For 11 crystals of space group C2/m, the volumes per atom were calculated in MACE 0.3.16 at the MACE-MPA-0 level and are listed in the table. Only the mean atomic mass is not a calculated value. It is derived from the formula.

| crystal | mean atomic mass (u) | volume per atom (Å³) |
|---|---|---|
| Ca2Mn3O8 | 28.7 | 12.077 |
| Ti7C2N5 | 30.7 | 9.729 |
| LaSc4InN6 | 43.1 | 12.908 |
| AlNi5 | 53.4 | 11.178 |
| Co6Pd | 65.7 | 11.667 |
| ZrTiSe4 | 75.8 | 26.190 |
| WP2 | 81.9 | 14.888 |
| CoRu3 | 90.5 | 13.072 |
| Zr2W3Si4 | 94.0 | 15.768 |
| Co2NiPdPt2 | 112.2 | 13.444 |
| Hg2Pb3Te5 | 166.1 | 33.214 |

At the two ends of the volume per atom range are Hg2Pb3Te5, with 33.214 Å³, and Ti7C2N5, with 9.729 Å³. There is a general tendency for the mean atomic mass to be higher in crystals where the volume per atom is larger. Compare ZrTiSe4 and Co2NiPdPt2: the volume per atom of ZrTiSe4 is larger (26.190 Å³ against 13.444 Å³), while its mean atomic mass of 75.8 u is lower than the 112.2 u of Co2NiPdPt2.